### Niobium interstitials in crystals that contain oxygen, with calculated gap between filled and empty levels and maximum shift of a host atom

This table lists the gap between filled and empty levels and maximum shift of a host atom of 8 niobium interstitials in crystals that contain oxygen. All values were calculated with PBEsol in VASP 6.6.1.

\begin{tabular}{lrrrr}
\hline
crystal & crystal structure & defect & gap between filled and empty levels (eV) & max. shift of a host atom (Å) \\
\hline
Sc2TaNbO8 & P2 & Nb interstitial, cell of 25 atoms & 0.000 & 0.2 \\
YScNb2O8 & P2 & Nb interstitial, cell of 25 atoms & 0.035 & 0.3 \\
Y2TaNbO8 & C2 & Nb interstitial, cell of 25 atoms & 0.145 & 0.3 \\
LaNbO4 & C2/c & Nb interstitial, cell of 25 atoms & 0.090 & 0.3 \\
Ta3NbO10 & Amm2 & Nb interstitial, cell of 29 atoms & 0.030 & 0.6 \\
TaNbO5 & Amm2 & Nb interstitial, +1\% biaxial strain in the (001) plane, cell of 29 atoms & 0.000 & 1.0 \\
YNbGe2O8 & I-4 & Nb interstitial, cell of 25 atoms & 0.000 & 2.3 \\
Na2TaNbO6 & C2 & Nb interstitial, cell of 31 atoms & 0.431 & 2.7 \\
\hline
\end{tabular}

We see no clear connection between the gap between filled and empty levels and the maximum shift of a host atom of these crystals.